## Density, mean nearest-neighbour distance and formation energy across a set of crystals that contain tungsten

Here are the density, mean nearest-neighbour distance and formation energy I got for 18 crystals that contain tungsten. All values were calculated in the unnamed plane-wave code with PBE+D3(BJ).

| crystal | density (g/cm³) | mean nearest-neighbour distance (Å) | formation energy (eV/atom) |
|---|---|---|---|
| NbW3Te8 (Pm) | 9.365 | 2.75 | -0.17 |
| WTeS (P-6m2) | 9.253 | 2.57 | -0.44 |
| ReWSe2S2 (P3m1) | 8.954 | 2.44 | -0.50 |
| TaWTe2S2 (P3m1) | 8.897 | 2.55 | -0.58 |
| ZrW3Se8 (P-6m2) | 8.469 | 2.57 | -0.66 |
| WMoSe2S2 (Cm) | 7.455 | 2.44 | -0.80 |
| Nb2W2Te3S5 (Cm) | 7.426 | 2.50 | -0.75 |
| WSnTe2S2 (Cm) | 7.326 | 2.61 | -0.24 |
| V2W2Te3S5 (Cm) | 7.257 | 2.44 | -0.66 |
| TiNbW2Se4S4 (P-6m2) | 6.892 | 2.49 | -0.90 |
| VWMo2SeO7 (Cm) | 6.806 | 2.04 | -1.74 |
| WMo3Se3S5 (Pm) | 6.582 | 2.43 | -0.87 |
| WMoS4 (P-6m2) | 6.500 | 2.40 | -0.99 |
| NbW2MoS8 (Pmm2) | 6.378 | 2.41 | -1.02 |
| V2W2SeS7 (Pm) | 6.193 | 2.37 | -0.92 |
| WMoSe6 (P4cc) | 5.676 | 2.35 | -0.07 |
| WSe3 (P4/nmm) | 5.314 | 2.35 | 0.28 |
| V2WMoS8 (P-6m2) | 5.223 | 2.37 | -1.00 |

There was a general tendency for a larger mean nearest-neighbour distance to go with a higher density. WSnTe2S2 and ReWSe2S2 did not fit this. The mean nearest-neighbour distance of WSnTe2S2 was larger (2.61 Å against 2.44 Å), but its density was lower, 7.326 g/cm³ against 8.954 g/cm³.

Another exception was V2W2SeS7. Its mean nearest-neighbour distance of 2.37 Å was larger than the 2.04 Å of VWMo2SeO7, but its density, 6.193 g/cm³, was lower than the 6.806 g/cm³ of VWMo2SeO7. With almost equal mean nearest-neighbour distance, 2.44 Å for ReWSe2S2 and 2.43 Å for WMo3Se3S5, the two still differed clearly in density, 8.954 g/cm³ against 6.582 g/cm³.